This memo covers 11 films with (010) faces that contain silicon. Their work function and density of states near the Fermi level come from r2SCAN calculations run in GPAW 26.7.0 and are given in the table that follows. Structural relaxation was done separately, with PBE, ahead of the calculations reported here.

| crystal | crystal structure | film | work function (eV) | DOS within 0.2 eV of the Fermi level (states/eV per atom) |
|---|---|---|---|---|
| TiSi(010) | – | 8 Å, Ti at the surface | 3.6 | 0.763 |
| TiTaSi2(010) | – | 8 Å, Ta at the surface | 3.9 | 0.610 |
| WMoSi4(010) | P2_1/m | 9.1 Å | 4.3 | 0.419 |
| W3SiGe5(010) | Fmm2 | 14.1 Å | 4.4 | 0.544 |
| Ni2SiGe(010) | Pmc2_1 | 11.5 Å | 4.4 | 0.476 |
| WMo3Si8(010) | Immm | 7.9 Å | 4.6 | 0.375 |
| W2MoSi6(010) | Fmmm | 7.9 Å | 4.6 | 0.466 |
| TiIrSi2(010) | Pmc2_1 | 9.3 Å | 4.8 | 0.614 |
| Ni2PtIrSi4(010) | – | 12 Å, Ir at the surface | 4.8 | 0.343 |
| Nb3W3Si8As4(010) | – | 12 Å, As at the surface | 4.9 | 0.348 |
| PtSi(010) | – | 7 Å, Pt at the surface | 4.9 | 0.354 |

TiTaSi2(010) and TiIrSi2(010) are close in density of states near the Fermi level, at 0.610 states/eV per atom and 0.614 states/eV per atom, while their work function differs noticeably: 3.9 eV for TiTaSi2(010), 4.8 eV for TiIrSi2(010). Sorting by density of states near the Fermi level and by work function gives broadly opposite orders, since crystals with a higher density of states near the Fermi level tend to have a smaller work function. TiIrSi2(010) and WMoSi4(010) go against this tendency. The density of states near the Fermi level of TiIrSi2(010) (0.614 states/eV per atom) is higher than that of WMoSi4(010) (0.419 states/eV per atom), yet its work function (4.8 eV) is larger than the work function of WMoSi4(010) (4.3 eV). The mean work function is 4.1 eV among the 3 crystals that contain titanium and 4.6 eV among those that do not.